Table of maximum atomic spin moment and maximum gap near the Fermi level for point defects in crystals that contain nitrogen

The table lists the maximum atomic spin moment and maximum gap near the Fermi level of 6 point defects in crystals that contain nitrogen, all calculated with LDA in CP2K 2026.2. The crystal structures had been relaxed with HSE06 before these calculations.

| crystal | crystal structure | defect | max. spin moment of an atom (μB) | max. gap near the Fermi level (eV) |
|---|---|---|---|---|
| AlN | wurtzite | Mn-doped, cell of 72 atoms | 3.662 | 1.48 |
| GaN | zinc blende | Ni-doped, cell of 32 atoms | 1.618 | 0.59 |
| MgSiN2 | Pna2_1 | 12.5% Sb | 0.724 | 0.99 |
| ZnCN2 | I-42d | Ga-doped, cell of 48 atoms | 0.573 | 2.22 |
| CN | Pnnm | Ga-doped, cell of 64 atoms | 0.262 | 2.89 |
| Mg2PN3 | Cmc2_1 | Ag-doped, cell of 48 atoms | 0.241 | 2.74 |

In general, the maximum gap near the Fermi level is smaller where the maximum atomic spin moment is larger, though not in every case. The tendency does not hold for Mn-doped AlN and Ni-doped GaN. The maximum atomic spin moment of Mn-doped AlN is larger (3.662 μB against 1.618 μB), but its maximum gap near the Fermi level is larger (1.48 eV against 0.59 eV).